The table lists the minimum direct gap, density and mean nearest-neighbour distance of 10 crystals of space group R3m. All values were calculated with optPBE-vdW in VASP 6.6.1.

| crystal | minimum direct gap (eV) | density (g/cm³) | mean nearest-neighbour distance (Å) |
|---|---|---|---|
| CSO | 4.77 | 1.538 | 1.3058 |
| KNbO3 | 3.25 | 4.469 | 2.0808 |
| CuCSN | 2.53 | 2.850 | 1.4826 |
| ZnS | 1.99 | 3.959 | 2.3667 |
| ZnAlPSe | 1.92 | 3.772 | 2.3987 |
| InGaZnO4 | 1.12 | 6.090 | 2.0139 |
| ScGe2BiTe5 | 0.56 | 5.974 | 2.9273 |
| ScGe2BiSe5 | 0.46 | 5.463 | 2.7212 |
| Sb2TeSe2 | 0.42 | 5.774 | 2.9567 |
| ZnInPTe | 0.24 | 4.970 | 2.5078 |

The minimum direct gap ranges from 0.24 eV for ZnInPTe to 4.77 eV for CSO. The mean nearest-neighbour distance tends to fall as the minimum direct gap rises. When the minimum direct gap is larger, the mean nearest-neighbour distance is mostly smaller. ZnS and InGaZnO4 break the pattern. The minimum direct gap is 1.99 eV for ZnS and 1.12 eV for InGaZnO4. The mean nearest-neighbour distance is 2.3667 Å for ZnS and 2.0139 Å for InGaZnO4, so that of ZnS is larger. The 3 crystals that contain sulfur have a mean minimum direct gap of 3.10 eV. The others have a mean of 1.14 eV.

Whether every crystal here can be made is not shown by these calculations. Some have only been described on paper.